### Computed volume per atom, Fermi velocity and degree of spin polarisation near the Fermi level of crystals that contain iron

The volume per atom, Fermi velocity and degree of spin polarisation near the Fermi level of 6 crystals that contain iron were determined by PBE calculations in VASP and are presented below.

```
crystal,structure,volume per atom (Å³),mean Fermi velocity (×10⁵ m/s),degree of spin polarisation (%)
TiFeSn,half-Heusler,18.306,2.1,5.74
Mn2FeSn,Heusler,14.512,3.9,17.72
GaFe3,Cu3Au type,12.217,2.8,39.67
Fe2NiPt,Cmmm,12.767,4.2,47.21
FeCu3,P4/mmm,11.964,4.3,49.30
FeSi,P6_3/mmc,15.526,2.8,52.45
```

The largest volume per atom in the table, 18.306 Å³, belongs to TiFeSn, and the smallest, 11.964 Å³, to FeCu3. A larger volume per atom is, for the most part, accompanied by a lower Fermi velocity. One departure from the trend concerns Mn2FeSn and GaFe3: the volume per atom of Mn2FeSn is larger (14.512 Å³ versus 12.217 Å³), yet its Fermi velocity (3.9 ×10⁵ m/s) is higher than that of GaFe3 (2.8 ×10⁵ m/s).